Here is a table of 8 crystals of space group P3m1 that contain sulfur with their density of states near the Fermi level, lattice parameter a, density and formation energy, all calculated with PBE+D3(BJ) in VASP.

```
crystal     DOS within 0.2 eV of the Fermi level (states/eV per atom)  a (Å)  density (g/cm³)  formation energy (eV/atom)
Re2Te2SeS                                                         0.8   3.27             9.99                       -0.01
Pt3Te3Se2S                                                        0.3   3.90             9.97                       -0.36
Pt3Se5S                                                           0.2   3.74             9.68                       -0.39
HfMoTeS3                                                          0.6   3.33             6.77                       -0.93
HfNbMoS6                                                          0.4   3.38             5.51                       -1.13
GaCuSb2S5                                                         0.2   3.74             5.01                       -0.36
NaGaSeS                                                           0.6   3.71             3.36                       -0.26
KGaSeS                                                            0.7   3.71             3.20                       -0.20
```

Of all the entries, Pt3Te3Se2S comes out with the largest lattice parameter a (3.90 Å) and Re2Te2SeS with the smallest (3.27 Å). The density of states near the Fermi level and the lattice parameter a broadly run in opposite directions here. A higher density of states near the Fermi level usually means a smaller lattice parameter a, though not in every case. An example that does not fit is Pt3Te3Se2S against Pt3Se5S: 0.3 states/eV per atom against 0.2 states/eV per atom in density of states near the Fermi level, but 3.90 Å against 3.74 Å in lattice parameter a, so the lattice parameter a of Pt3Te3Se2S is larger.